**Films that contain oxygen: calculated ionisation energy, electron affinity and band gap**

The table lists the ionisation energy, electron affinity and band gap of 9 films that contain oxygen, calculated with TPSS in VASP. These calculations start from structures relaxed with another method, PBEsol.

| crystal | crystal structure | film | ionisation energy (eV) | electron affinity (eV) | band gap (eV) |
|---|---|---|---|---|---|
| AlCoO3(0001) | R-3 | 8.6 Å | 7.05 | 5.41 | 1.6 |
| Na2O(111) | – | 13 Å, Na at the surface | 2.98 | 1.20 | 1.8 |
| SiO2(0001) | P3_221 | 7.3 Å | 8.55 | 4.68 | 3.9 |
| HfO2(001) | P2_1/c | 7.8 Å | 7.19 | 2.66 | 4.5 |
| TiGeO4(001) | P2_1/c | 4.9 Å | 7.14 | 4.50 | 2.6 |
| Sr2TiO4(001) | I4/mmm | 18.8 Å | 3.99 | 1.87 | 2.1 |
| ZrO2(100) | – | 10 Å, O at the surface | 7.29 | 3.47 | 3.8 |
| TaInO4(001) | P2/c | 10.3 Å | 6.73 | 3.76 | 3.0 |
| TiO2(001) | – | 9 Å, O at the surface | 6.60 | 3.87 | 2.7 |

The largest band gap in the table belongs to HfO2(001) (4.5 eV), the smallest to AlCoO3(0001) (1.6 eV). As a tendency, the band gap grows with the ionisation energy across these crystals.

The tendency does not hold for AlCoO3(0001) and Sr2TiO4(001). With 7.05 eV against 3.99 eV, AlCoO3(0001) leads in ionisation energy, while its band gap of 1.6 eV is smaller than the 2.1 eV of Sr2TiO4(001). The band gap of AlCoO3(0001) is 1.6 eV and that of HfO2(001) is 4.5 eV, although their ionisation energy is nearly the same: 7.05 eV against 7.19 eV.